## Distance to the site's neighbours, substitution energy and change in volume per atom of silicon-doped crystals that contain oxygen

Listed below are 7 silicon-doped crystals that contain oxygen with their distance to the site's neighbours, substitution energy and change in volume per atom, as computed with PET-OMat-S+D3(BJ) in UPET 0.3.1.

```
crystal    crystal structure                                                                 defect  mean distance to neighbours (Å)  substitution energy (eV)  change in volume (%)
KNa2AsO4               I-42m                                             Si-doped, cell of 32 atoms                           1.6519                     -2.31                -0.582
ZrHf3O8                I-42m                                             Si-doped, cell of 48 atoms                           1.6929                      2.98                -1.028
LiAlO2                  R-3m  Si-doped, −0.75% biaxial strain in the (0001) plane, cell of 28 atoms                           1.8225                      3.98                -0.050
Al3GaO6                   R3                                             Si-doped, cell of 40 atoms                           1.8455                     -0.48                -2.094
Sc2AlGaO6                 R3                                             Si-doped, cell of 40 atoms                           1.8464                     -1.25                -1.723
NbInO4                  P2/c                                             Si-doped, cell of 24 atoms                           1.8696                     -0.72                -5.873
ScZnInO4                 R3m                                             Si-doped, cell of 28 atoms                           1.8801                     -0.54                -3.708
```

A larger distance to the site's neighbours tends to accompany a smaller change in volume per atom, though not in every case. Although Si-doped LiAlO2 has a larger distance to the site's neighbours than Si-doped KNa2AsO4 (1.8225 Å and 1.6519 Å), its change in volume per atom of -0.050 % is larger than the -0.582 % of Si-doped KNa2AsO4. The distance to the site's neighbours is largest for Si-doped ScZnInO4, at 1.8801 Å, and smallest for Si-doped KNa2AsO4, at 1.6519 Å.

The pure elements serve as the reference for exchanged atoms in the defect energies, all defects being neutral.